## Sheets that contain hafnium: calculated mean nearest-neighbour distance and work function

The table below lists the calculated mean nearest-neighbour distance and work function of 6 sheets that contain hafnium. All values were obtained with PBEsol in GPAW 26.7.0.

```
crystal     mean nearest-neighbour distance (Å)  work function (eV)
Hf4Te5Se3                                2.7362                4.77
ZrHfTeSe3                                2.6897                5.05
HfTaTeSeS2                               2.5519                4.83
HfGe3Se6S2                               2.5261                5.84
Hf2VS6                                   2.4427                5.88
HfMo2S6                                  2.4344                5.54
```

The work function and the mean nearest-neighbour distance largely run against each other, so a larger work function mostly comes with a smaller mean nearest-neighbour distance. An exception is ZrHfTeSe3: its work function is larger than that of HfTaTeSeS2 (5.05 eV against 4.83 eV), yet its mean nearest-neighbour distance is larger (2.6897 Å against 2.5519 Å). Among these crystals, Hf4Te5Se3 has the largest mean nearest-neighbour distance at 2.7362 Å, while HfMo2S6 has the smallest at 2.4344 Å.